Calculations with PW91 in SIESTA 5.4.2 gave the maximum gap near the Fermi level and maximum atomic spin moment shown below for 17 point defects in crystals that contain nitrogen. The crystal structures were relaxed beforehand with a different method, PBEsol.

\begin{tabular}{lrrrr}
\hline
crystal & crystal structure & defect & max. gap near the Fermi level (eV) & max. spin moment of an atom (μB) \\
\hline
Ge3N4 & I-43d & F interstitial, cell of 29 atoms & 1.670 & 0.1 \\
Si5GeN8 & Pm & Si vacancy (site 4 of 5), cell of 27 atoms & 2.904 & 0.8 \\
Si3Ge3N8 & R3 & C-doped, cell of 28 atoms & 1.368 & 0.6 \\
AlGa2N3 & Cm & Al interstitial, cell of 37 atoms & 1.251 & 0.3 \\
BN & wurtzite & Hg-doped, cell of 36 atoms & 4.407 & 0.2 \\
SiGe3N4O2 & P1 & N vacancy (site 1 of 4), cell of 29 atoms & 1.466 & 0.3 \\
AlN & wurtzite & C-doped, cell of 36 atoms & 3.495 & 0.4 \\
Sc3In2N5 & C2/m & N interstitial, cell of 31 atoms & 0.219 & 0.3 \\
InAlN2 & P3m1 & Fe-doped, +1.6\% biaxial strain in the (0001) plane, cell of 36 atoms & 0.929 & 3.9 \\
Al3BN4 & P-42m & H interstitial, +2.4\% biaxial strain in the (001) plane, cell of 33 atoms & 1.838 & 0.3 \\
ScInN2 & P3m1 & In vacancy, −2\% biaxial strain in the (0001) plane, cell of 35 atoms & 1.078 & 0.6 \\
Si3N4 & P31c & middle pair of C dopants, cell of 28 atoms & 2.821 & 0.6 \\
SiGe2Sn3N8 & Pm & 12.5\% C & 0.305 & 0.6 \\
Al3Ga2InN6 & P3m1 & Pb-doped, cell of 36 atoms & 0.578 & 0.2 \\
Si2GeN4 & Cc & C-doped, cell of 28 atoms & 1.676 & 0.5 \\
Ge2SiN4 & Cc & Ge vacancy (site 2 of 2), cell of 27 atoms & 1.844 & 0.6 \\
BaSrBrN & R3m & C-doped, cell of 28 atoms & 0.717 & 0.6 \\
\hline
\end{tabular}

The maximum gap near the Fermi level is largest for Hg-doped BN, at 4.407 eV, and smallest for the N interstitial in Sc3In2N5, at 0.219 eV. The data give no clear link between the maximum gap near the Fermi level and the maximum atomic spin moment. Mean maximum gap near the Fermi level: 0.701 eV for the 4 crystals that contain indium, 1.982 eV for the rest.